**Results for tungsten-doped crystals: distance to the site's neighbours, density of states near the Fermi level and change in volume per atom**

The table below collects the distance to the site's neighbours, density of states near the Fermi level and change in volume per atom of 11 tungsten-doped crystals, all of which were calculated with r2SCAN in the unnamed plane-wave code.

| crystal | crystal structure | defect | mean distance to neighbours (Å) | DOS within 0.4 eV of the Fermi level (states/eV per atom) | change in volume (%) |
|---|---|---|---|---|---|
| TaNb3C3 | R3m | W-doped, cell of 28 atoms | 2.087 | 0.3 | -0.655 |
| Nb2InC | P6_3/mmc | W-doped, cell of 32 atoms | 2.135 | 0.4 | -0.676 |
| Hf8C5 | R-3m | W-doped, cell of 26 atoms | 2.137 | 0.3 | -1.646 |
| Hf2Ti3CN4 | R-3m | W-doped, cell of 40 atoms | 2.180 | 0.4 | 0.150 |
| TiTaNb2C4 | P4mm | W-doped, cell of 32 atoms | 2.200 | 0.3 | -0.623 |
| NbS | NiAs type | W-doped, cell of 48 atoms | 2.497 | 0.6 | -0.389 |
| NiMoP2 | P6_3/mmc | W-doped, cell of 32 atoms | 2.542 | 0.3 | 0.041 |
| VIr | P4/mmm | W-doped, cell of 32 atoms | 2.704 | 1.0 | 0.648 |
| Pd | fcc | W-doped, cell of 27 atoms | 2.714 | 1.4 | -0.040 |
| V3Ge | Pm-3n | W-doped, cell of 32 atoms | 2.770 | 1.1 | 0.639 |
| Al5Mo | R-3c | W-doped, cell of 48 atoms | 2.772 | 0.2 | -0.028 |

As a rough tendency, rather than a strict rule, the change in volume per atom is larger for those crystals whose distance to the site's neighbours is larger. An exception can be seen in W-doped Pd compared with W-doped Hf2Ti3CN4, since W-doped Pd has a larger distance to the site's neighbours (2.714 Å as opposed to 2.180 Å) but a smaller change in volume per atom (-0.040 % as opposed to 0.150 %). Within this set, W-doped Al5Mo has the largest distance to the site's neighbours, at 2.772 Å, whereas W-doped TaNb3C3 has the smallest distance to the site's neighbours, at 2.087 Å.